The table lists the maximum shift of a host atom, outward shift of the neighbours and defect formation energy of 17 point defects in crystals that contain phosphorus, which I calculated with MACE-MPA-0 in MACE.

```
crystal	crystal structure	defect	max. shift of a host atom (Å)	mean outward shift of neighbours (Å)	defect formation energy (eV)
Ga2PN	P3m1	Ga vacancy (next to 1 N), cell of 35 atoms	0.44	0.22	1.956
AlPO4	I-4	Al-on-P antisite, −1.5% biaxial strain in the (001) plane, cell of 48 atoms	0.32	0.19	4.204
InP	zinc blende	In-on-P antisite, cell of 32 atoms	0.16	0.16	1.252
GaB4P5	Cm	Ga-on-P antisite (site 1 of 5), cell of 30 atoms	0.13	0.12	1.618
Ru2SbP	Pmn2_1	Sb-on-Ru antisite (11-fold site), cell of 32 atoms	0.40	0.10	1.942
AlIn2As2P	Imm2	As-on-Al antisite, cell of 30 atoms	0.22	0.09	1.931
Al5As3P2	Imm2	Al-on-As antisite (site 2 of 2), cell of 30 atoms	0.12	0.09	2.620
Sc2PBr3	P4/mmm	Br vacancy (4-fold site), cell of 23 atoms	0.07	0.03	2.929
Al2GaAsP2	Cm	Ga-on-Al antisite (site 2 of 4), cell of 24 atoms	0.02	0.01	0.344
SiP	–	Si-on-P antisite (site 3 of 3), sheet, cell of 36 atoms	0.08	-0.01	1.415
Al3As2P	I-4m2	P-on-Al antisite (next to 4 As), cell of 30 atoms	0.05	-0.05	2.092
Al2SbP	P-4m2	Al-on-Sb antisite, cell of 32 atoms	0.13	-0.08	1.440
Al4PN3	P3m1	N vacancy (site 1 of 3), cell of 31 atoms	0.27	-0.10	4.345
In3AsPN	P3m1	N-on-P antisite (site 2 of 2), cell of 36 atoms	0.34	-0.31	0.897
Ga2InSbP2	P3m1	P vacancy (next to 4 Ga), cell of 23 atoms	0.50	-0.35	2.196
AlInP2	P-4m2	P vacancy (next to 4 In), −1% biaxial strain in the (001) plane, cell of 31 atoms	0.37	-0.37	1.584
Ga2AsP	Cm	P vacancy, −0.75% biaxial strain in the (11-20) plane, cell of 35 atoms	0.92	-0.41	2.382
```

The defect formation energy and the maximum shift of a host atom do not appear to be related in any clear way here. The highest defect formation energy I found is that of the N vacancy in Al4PN3 (4.345 eV). The lowest defect formation energy is that of the Ga-on-Al antisite in Al2GaAsP2 (0.344 eV).